Below are 8 films with (001) faces. For each one the table gives the surface energy and mean nearest-neighbour distance, as calculated with PET-OMat-S in UPET 0.3.1.

```
crystal        crystal structure    film  surface energy (J/m²)  mean nearest-neighbour distance (Å)
NbWMo(001)                  Cmcm   4.6 Å                   2.64                                 2.64
Ni3Sb4(001)                 C2/m   5.2 Å                   0.28                                 2.58
SiN2(001)                   Pa-3   8.9 Å                   2.06                                 1.61
WGe2(001)                 I4/mmm   8.2 Å                   1.32                                 2.68
NaTl(001)                  Fd-3m   5.8 Å                   0.31                                 3.30
Fe(001)                      fcc   7.3 Å                   2.63                                 2.44
CdSbS2Cl(001)               Pnma  12.8 Å                   0.21                                 2.51
NiB(001)                    Cmcm  10.4 Å                   2.42                                 1.94
```

The table spans mean nearest-neighbour distance values from 1.61 Å for SiN2(001) up to 3.30 Å for NaTl(001). In this table, surface energy and mean nearest-neighbour distance show no clear relation to each other.